Results for crystals that contain calcium: minimum direct gaps

Listed below are the minimum direct gaps of 9 crystals that contain calcium, as calculated with HSE06@PBE using GPAW. The crystal structures were relaxed beforehand with LDA. The column for the mean atomic mass contains no calculated results, since this quantity is determined by the formula.

```
crystal,structure,minimum direct gap (eV),mean atomic mass (u)
BaCa2Sb2,P-3m1,2.143,92.2
CaZnSeS,P3m1,2.922,54.1
SrCaTe2,R-3m,3.299,95.7
Ca2TaBiO6,I4/m,3.616,56.6
Ca2ZrPbO6,P4/mmm,4.269,47.5
CaZr2PbO6,Pmm2,4.685,52.6
SrCaZr2O6,P4/mmm,5.365,40.6
CaHfO3,Pnma,6.468,53.3
CaMgSi2O6,C2/c,7.253,21.7
```

The minimum direct gap is largest for CaMgSi2O6 (7.253 eV) and smallest for BaCa2Sb2 (2.143 eV). The minimum direct gaps and mean atomic masses in the table are broadly anticorrelated: crystals with a larger minimum direct gap mostly show a lower mean atomic mass. An exception to this trend is CaHfO3: its minimum direct gap is larger than that of Ca2ZrPbO6 (6.468 eV vs 4.269 eV), yet its mean atomic mass is higher (53.3 u vs 47.5 u). When the crystals are divided according to whether they contain oxygen, the mean minimum direct gap is 5.276 eV for the 6 that do and 2.788 eV for those that do not.